### Crystals of space group P3m1: calculated minimum direct gaps

For this exercise we take 7 crystals of space group P3m1 and tabulate their minimum direct gaps, values that were calculated with G0W0@PBE using VASP 6.6.1. We start from structures that had already been relaxed with PBE. Unlike the other columns, the mean atomic mass needs no calculation of this kind, since it follows from the formula.

| crystal | mean atomic mass (u) | minimum direct gap (eV) |
|---|---|---|
| Si4GeC5 | 25 | 3.78 |
| YAlN2 | 36 | 3.52 |
| Ga3AlN4 | 37 | 3.33 |
| ScAlGaN3 | 31 | 3.32 |
| ScAlP2 | 33 | 2.72 |
| Zn2CdHgS4 | 72 | 1.23 |
| MgCd3O4 | 53 | 0.61 |

Of all the crystals in the table, Si4GeC5 has the largest minimum direct gap, 3.78 eV, and MgCd3O4 the smallest, 0.61 eV. As a rule, though not without exceptions, a higher mean atomic mass goes together with a smaller minimum direct gap in this table.

YAlN2 and ScAlGaN3 go against this tendency. YAlN2 has the higher mean atomic mass (36 u against 31 u), yet its minimum direct gap is larger: 3.52 eV against 3.32 eV. Likewise, Ga3AlN4 has a higher mean atomic mass than ScAlP2 (37 u versus 33 u), but its minimum direct gap is larger, with 3.33 eV for Ga3AlN4 compared with 2.72 eV for ScAlP2. The 4 crystals that contain aluminium have a mean minimum direct gap of 3.22 eV, while the others average 1.87 eV.